## Calculated lattice parameter a and density across crystals of space group P4/nmm that contain bismuth

Using MACE with MACE-MPA-0, we calculated the lattice parameter a and density of 10 crystals of space group P4/nmm that contain bismuth, and the results are collected in the table. Mean atomic mass is not a calculated result but follows from the chemical formula.

| crystal | mean atomic mass (u) | a (Å) | density (g/cm³) |
|---|---|---|---|
| KTiBiO4 | 51.42 | 3.90 | 5.91 |
| Bi4TeSO4 | 105.96 | 3.93 | 9.13 |
| CuBiSeO | 91.87 | 3.96 | 8.59 |
| CuBiTeO | 104.03 | 4.05 | 8.62 |
| ZrInCuBi | 119.64 | 4.19 | 9.21 |
| Bi2Te2O | 137.83 | 4.20 | 7.73 |
| LaAgBiSb | 144.38 | 4.56 | 8.59 |
| CaMnBi2 | 128.24 | 4.58 | 7.58 |
| Bi | 208.98 | 4.59 | 9.98 |
| MnCdBi2 | 146.33 | 4.70 | 9.69 |

At 4.70 Å, the lattice parameter a of MnCdBi2 is the largest listed. KTiBiO4 sits at the other end with 3.90 Å. Across the table, mean atomic mass mostly increases along with lattice parameter a, so a larger lattice parameter a tends to mean a higher mean atomic mass. Consider CuBiSeO and Bi4TeSO4. Although the lattice parameter a of CuBiSeO is larger (3.96 Å against 3.93 Å), its mean atomic mass is lower: 91.87 u against 105.96 u.